For 6 point defects in crystals that contain selenium we give the change in volume per atom, maximum gap near the Fermi level and substitution energy. All values were computed with HSE06 using VASP 6.6.1.

```json
[
  {"crystal": "Ga2CuAgTe2Se2", "crystal structure": "C2", "defect": "Sb-doped, cell of 40 atoms", "change in volume (%)": 0.15, "max. gap near the Fermi level (eV)": 0.8, "substitution energy (eV)": 1.5},
  {"crystal": "InAgSe2", "crystal structure": "I-42d", "defect": "Hg-doped, cell of 40 atoms", "change in volume (%)": -0.24, "max. gap near the Fermi level (eV)": 0.9, "substitution energy (eV)": 2.1},
  {"crystal": "ScZrAgSe4", "crystal structure": "Imma", "defect": "Te-doped, cell of 56 atoms", "change in volume (%)": 0.67, "max. gap near the Fermi level (eV)": 1.0, "substitution energy (eV)": 0.9},
  {"crystal": "Mo3Se4", "crystal structure": "R-3", "defect": "Te-doped, cell of 28 atoms", "change in volume (%)": 0.50, "max. gap near the Fermi level (eV)": 1.4, "substitution energy (eV)": 0.5},
  {"crystal": "AlCdAsSe", "crystal structure": "R3m", "defect": "Sn-doped, cell of 28 atoms", "change in volume (%)": 2.93, "max. gap near the Fermi level (eV)": 1.5, "substitution energy (eV)": 2.1},
  {"crystal": "MgSe", "crystal structure": "wurtzite", "defect": "I-doped, cell of 72 atoms", "change in volume (%)": 1.58, "max. gap near the Fermi level (eV)": 3.5, "substitution energy (eV)": 2.7}
]
```

The extremes of change in volume per atom are Sn-doped AlCdAsSe with 2.93 % and Hg-doped InAgSe2 with -0.24 %. On the whole, the change in volume per atom is larger where the maximum gap near the Fermi level is larger. Compare Hg-doped InAgSe2 with Sb-doped Ga2CuAgTe2Se2: the maximum gap near the Fermi level is 0.9 eV and 0.8 eV respectively, so Hg-doped InAgSe2 has the larger maximum gap near the Fermi level, yet its change in volume per atom is smaller (-0.24 % against 0.15 %). Crystals that contain silver (3 of them) have an average change in volume per atom of 0.19 %, and the others one of 1.67 %.

The defects carry no charge, and the atoms added or removed are exchanged with the pure elements.